### Films that contain potassium: mean nearest-neighbour distance and surface energy

In this experiment 6 films that contain potassium were calculated with SevenNet-0 in SevenNet, and their mean nearest-neighbour distance and surface energy are set out below.

| crystal | crystal structure | film | mean nearest-neighbour distance (Å) | surface energy (J/m²) |
|---|---|---|---|---|
| KLaTiO4(100) | P4/nmm | 9.5 Å | 2.116 | 0.74 |
| KLaTi2O6(100) | I-42m | 11.1 Å | 2.006 | 0.72 |
| K3PtO2(100) | P4_2/mnm | 6.3 Å | 2.269 | 0.32 |
| KCl(110) | rock salt | 6.8 Å | 3.141 | 0.30 |
| KIn2AgSe2(11-20) | P-3m1 | 4.1 Å | 2.768 | 0.24 |
| KNi2Se2(100) | I4/mmm | 3.9 Å | 2.457 | 0.08 |

Sorting the table by mean nearest-neighbour distance shows the surface energy decreasing for the most part. A departure from this is found for KCl(110) and KNi2Se2(100). Although the mean nearest-neighbour distance of KCl(110) is larger (3.141 Å versus 2.457 Å), its surface energy is higher (0.30 J/m² versus 0.08 J/m²). For the 3 crystals that contain oxygen, the mean surface energy comes to 0.59 J/m². The remaining crystals average 0.21 J/m². No crystal in the table exceeds KLaTiO4(100) in surface energy (0.74 J/m²), and none falls below KNi2Se2(100) (0.08 J/m²).